Calculated mean nearest-neighbour distance and energy above the bulk for single layers that contain selenium

This memo covers 16 single layers that contain selenium. For each one the table gives the mean nearest-neighbour distance and energy above the bulk, calculated with SevenNet-l3i5+D3(BJ) in SevenNet.

```
crystal      mean nearest-neighbour distance (Å)  energy above the bulk (J/m²)
Mo2SeS3                                   2.4234                          0.52
WMo2Se2S4                                 2.4335                          0.55
WMo2Se3S3                                 2.4484                          0.55
WMoSe2S2                                  2.4538                          0.55
Mo2Se3S                                   2.4733                          0.51
Re3Se4Cl                                  2.4852                          0.41
PtSnSe2S2                                 2.4872                          0.48
GaIn3Se3S                                 2.5428                          0.28
GaIn5Se4S2                                2.5690                          0.27
In4TeSeS2                                 2.5978                          0.24
In2SeS                                    2.6053                          0.27
GaIn3Te2Se2                               2.6516                          0.25
Bi2Se2S                                   2.8791                          0.40
MnBi2Te2Se2                               2.9007                          0.41
Bi2Se3                                    2.9029                          0.39
BiSbTeSe2                                 2.9034                          0.41
```

Crystals that contain indium (5 of them) average 0.26 J/m² in energy above the bulk, while the remaining ones average 0.47 J/m². Sorting the table by mean nearest-neighbour distance puts most crystals in roughly the reverse order by energy above the bulk, so a larger mean nearest-neighbour distance usually means a lower energy above the bulk. An example against the trend: BiSbTeSe2 has a larger mean nearest-neighbour distance than In4TeSeS2, 2.9034 Å compared with 2.5978 Å, and still a higher energy above the bulk, 0.41 J/m² compared with 0.24 J/m².